**Crystals of two elements and their calculated minimum direct gaps**

For 18 crystals of two elements, the minimum direct gaps were calculated with DD-RSH-CAM using VASP 6.6.1, and the results are collected in the table below. Prior to these calculations, the crystal structures were relaxed with HSE06+D3. The column for the mean atomic mass is derived from the formula of each crystal rather than from the calculations.

| crystal | mean atomic mass (u) | minimum direct gap (eV) |
|---|---|---|
| HgI (I4/mmm) | 163.75 | 2.830 |
| GeI3 (R-3) | 113.33 | 3.878 |
| InSe (R3m) | 96.90 | 1.501 |
| MoSe2 (R3m) | 84.63 | 2.027 |
| WS2 (R3m) | 82.65 | 2.507 |
| GeBr3 (R-3) | 78.09 | 5.548 |
| GaSe (P6_3/mmc) | 74.35 | 2.342 |
| Se2C (rutile) | 56.65 | 4.673 |
| GeCl3 (R-3) | 44.75 | 7.068 |
| SiS2 (CdI2 type) | 30.74 | 3.146 |
| AlS (P6_3/mmc) | 29.52 | 3.723 |
| CS2 (P4_2/mnm) | 25.38 | 5.879 |
| CS2 (rutile) | 25.38 | 5.881 |
| N2O (Pnma) | 14.67 | 11.504 |
| CO2 (Pa-3) | 14.67 | 12.694 |
| CO2 (Pnma) | 14.67 | 12.553 |
| CO2 (rutile) | 14.67 | 12.827 |
| H4C5 (P2_1/c) | 7.12 | 5.544 |

Among these crystals, the minimum direct gap is largest for CO2 (rutile) (12.827 eV) and smallest for InSe (1.501 eV). In most cases, a larger minimum direct gap is accompanied by a lower mean atomic mass. GeI3 departs from this tendency: its minimum direct gap is larger than that of GaSe (3.878 eV against 2.342 eV), yet its mean atomic mass is higher (113.33 u against 74.35 u). Another case of this kind concerns GeBr3 and SiS2. Of the two, GeBr3 has the larger minimum direct gap, 5.548 eV as opposed to 3.146 eV, whereas its mean atomic mass is higher: 78.09 u against 30.74 u for SiS2. GeBr3 and H4C5 have nearly the same minimum direct gap (5.548 eV and 5.544 eV), yet their mean atomic mass differs clearly (78.09 u against 7.12 u). Among the 4 crystals that contain oxygen, the minimum direct gap averages 12.395 eV, whereas the remaining crystals average 4.039 eV.